# Density and Fermi velocity, computed for crystals of space group R-3m that contain silicon

The table below lists density and Fermi velocity for 11 crystals of space group R-3m that contain silicon, all calculated with PBEsol in Quantum ESPRESSO 7.5.

```
crystal	density (g/cm³)	mean Fermi velocity (×10⁵ m/s)
LaCo2Si	7.1	2.587
V2SiC	5.3	2.881
LaNi2Si	7.0	4.258
Nb2SiC	6.7	4.832
Ta2SiC	12.1	5.194
YSi2	3.9	5.580
LaPd2Si	8.1	5.649
Zr2SiC	5.9	5.679
LaPt2Si	11.7	6.182
MgSiAs2	4.5	6.592
TaSiC2	10.0	6.725
```

Between YSi2, at 3.9 g/cm³, and Ta2SiC, at 12.1 g/cm³, lie all other densities of the table. Sorting the table by Fermi velocity does not bring the densities into any clear order.